Calculated minimum direct gap and volume per atom for crystals that contain tellurium

We calculated minimum direct gap and volume per atom for 13 crystals that contain tellurium. The method was TPSS and the program was VASP 6.6.1. The results are collected in the table below. Keep in mind that the mean atomic mass is fixed by the formula. It is not an outcome of the calculations.

\begin{tabular}{lrrr}
\hline
crystal & minimum direct gap (eV) & mean atomic mass (u) & volume per atom (Å³) \\
\hline
Li2Te (antifluorite) & 3.308 & 47 & 23.189 \\
Al2TeS2 (I4\_1md) & 2.981 & 49 & 25.909 \\
Zn3Te2Se (Imm2) & 1.233 & 88 & 26.637 \\
KLiTe (P4/nmm) & 2.677 & 58 & 30.712 \\
SnPbTeSe (R3m) & 0.224 & 133 & 31.080 \\
Mg4Te3Se (P-4m2) & 2.374 & 70 & 32.305 \\
ZnCdTe2 (P3m1) & 0.860 & 108 & 32.501 \\
Mg3ZnTe4 (P-43m) & 2.064 & 81 & 32.880 \\
In2TeS2 (I4\_1md) & 1.746 & 84 & 33.301 \\
CaPbTe2 (P4/mmm) & 1.142 & 126 & 33.973 \\
ZnCd5Te6 (R3) & 0.901 & 116 & 34.725 \\
PbTe (rock salt) & 0.871 & 167 & 34.870 \\
CsLiTe (P4/nmm) & 2.634 & 89 & 36.152 \\
\hline
\end{tabular}

Compare the columns for mean atomic mass and minimum direct gap. Where the mean atomic mass is higher, the minimum direct gap is mostly smaller. CaPbTe2 and ZnCdTe2 go against this tendency. CaPbTe2 has the higher mean atomic mass of the two (126 u and 108 u), but its minimum direct gap of 1.142 eV is larger than that of ZnCdTe2, which is 0.860 eV. Li2Te has the largest minimum direct gap in the table, 3.308 eV. At the other end, SnPbTeSe has the smallest minimum direct gap, 0.224 eV.